## Computed density and mean nearest-neighbour distance of crystals with the rock-salt structure that contain oxygen

Each row is one of 8 crystals with the rock-salt structure that contain oxygen. The columns hold density and mean nearest-neighbour distance. The values come from revTPSS calculations run in VASP 6.6.1.

```
crystal  density (g/cm³)  mean nearest-neighbour distance (Å)
MgO                  3.5                               2.1133
YO                   6.3                               2.3980
TbO                 10.4                               2.4083
CaO                  3.3                               2.4137
NdO                  8.6                               2.4917
LaO                  7.6                               2.5638
SrO                  4.9                               2.5904
BaO                  5.9                               2.7915
```

- The mean nearest-neighbour distance ranges from 2.1133 Å for MgO to 2.7915 Å for BaO.
- The density does not follow the mean nearest-neighbour distance in any clear way here.
- The series MgO 2.1133 Å, CaO 2.4137 Å, SrO 2.5904 Å, BaO 2.7915 Å replaces one element by the next one down its group. Each step raises the mean nearest-neighbour distance.
- Compare TbO with CaO. Their mean nearest-neighbour distances nearly match, at 2.4083 Å and 2.4137 Å. Their densities do not, at 10.4 g/cm³ and 3.3 g/cm³.